**Volume per atom and band gap of crystals of three elements**

Calculated values of volume per atom and band gap for 12 crystals of three elements follow. Method: r2SCAN+D3(BJ), program: the unnamed code. The column of mean atomic mass was taken from the formulas, not computed.

| crystal | volume per atom (Å³) | mean atomic mass (u) | band gap (eV) |
|---|---|---|---|
| Ta3NbS8 (P-3m1) | 19.408 | 74 | 0.00 |
| Nb2As3P (Cm) | 17.429 | 74 | 0.00 |
| Sc2AlN3 (Immm) | 10.300 | 26 | 0.86 |
| Zn3CdTe4 (Pm) | 29.613 | 102 | 1.57 |
| Cu2SO4 (Fddd) | 12.189 | 32 | 1.60 |
| PtSn3S8 (P-3m1) | 21.850 | 67 | 1.62 |
| AgGaS2 (I-42d) | 21.166 | 60 | 1.62 |
| Al3InSe4 (P1) | 26.442 | 64 | 1.67 |
| CsNaSe (half-Heusler) | 39.604 | 78 | 2.00 |
| H7C11N (P2_1/c) | 9.056 | 8 | 2.27 |
| MgTiO3 (cubic perovskite) | 10.942 | 24 | 2.52 |
| Si3Ge3N8 (P-6) | 11.230 | 30 | 3.87 |

As a rule, the entries with higher mean atomic masses also show larger volumes per atom. Counterexample: Ta3NbS8, mean atomic mass 74 u, volume per atom 19.408 Å³, against Al3InSe4, mean atomic mass 64 u, volume per atom 26.442 Å³. The mean atomic mass is higher for Ta3NbS8, the volume per atom smaller. The 3 crystals that contain nitrogen have a mean volume per atom of 10.195 Å³, the others one of 22.071 Å³.